This table reports the band gap and surface energy of 11 films with (10-10) faces, calculated with r2SCAN using GPAW 26.7.0.

```
crystal          crystal structure    film  band gap (eV)  surface energy (J/m²)
ZnPbSeS(10-10)              P6_3mc  10.2 Å          1.419                   0.21
Cd2SeS(10-10)               P6_3mc   7.3 Å          1.451                   0.42
InP(10-10)                wurtzite  10.8 Å          1.358                   0.63
PtSn(10-10)              NiAs type  14.3 Å          0.000                   1.02
ZrSiC2(10-10)               P6_3mc   5.7 Å          0.158                   1.43
HfAl2(10-10)              P6_3/mmc  13.5 Å          0.000                   1.83
ZrVN2(10-10)                  R-3m   5.4 Å          0.000                   2.11
VMoN2(10-10)                 P-3m1   9.6 Å          0.000                   2.21
Nb2Al3Cu(10-10)           P6_3/mmc  13.3 Å          0.000                   2.24
ZrAlNi(10-10)                P-62m  11.8 Å          0.000                   2.28
Ta2NbP3(10-10)               P-62m  19.7 Å          0.000                   2.65
```

With 2.65 J/m², Ta2NbP3(10-10) shows the highest surface energy in the table, while the lowest surface energy, 0.21 J/m², belongs to ZnPbSeS(10-10). Moving to entries with a higher surface energy, one usually finds that the band gap is smaller. One deviation concerns Cd2SeS(10-10) and ZnPbSeS(10-10), where the surface energy is higher for Cd2SeS(10-10) (0.42 J/m², compared with 0.21 J/m² for ZnPbSeS(10-10)) but the band gap of Cd2SeS(10-10) (1.451 eV) is larger than that of ZnPbSeS(10-10) (1.419 eV).